Table of minimum direct gaps for crystals that contain barium

For 10 crystals that contain barium I computed the minimum direct gaps with LDA. The calculations were carried out in Quantum ESPRESSO, and the table summarizes the results. The crystal structures were relaxed beforehand with PBEsol. Unlike the other columns, the mean atomic mass is not a result of the calculations but is fixed by the formula. These calculations leave open whether each crystal can be made. Some of the structures exist only on paper.

```
crystal	minimum direct gap (eV)	mean atomic mass (u)
BaSrZrSnO6 (F-43m)	4.28	53.09
BaSrZr2O6 (Amm2)	3.47	50.34
BaSrZrHfO6 (Pmmm)	3.44	59.07
BaH2 (Pnma)	3.07	46.45
BaLi2Ta2O7 (I4/mmm)	2.47	52.09
BaTiO3 (cubic perovskite)	1.85	46.64
BaSnO3 (cubic perovskite)	1.23	60.81
Ba2ScTaO6 (P4/mmm)	1.16	59.66
BaS2 (I4/mmm)	1.04	67.15
BaHg2Si2Se7 (Pc)	0.95	95.62
```

Of the crystals in the table, BaSrZrSnO6 has the largest minimum direct gap, 4.28 eV, and BaHg2Si2Se7 has the smallest, 0.95 eV. I observe a general tendency for the mean atomic mass to be lower in crystals whose minimum direct gap is larger, with some exceptions. An exception is BaSrZrSnO6: its minimum direct gap of 4.28 eV is larger than that of BaH2 (3.07 eV), but its mean atomic mass is higher, 53.09 u compared with 46.45 u.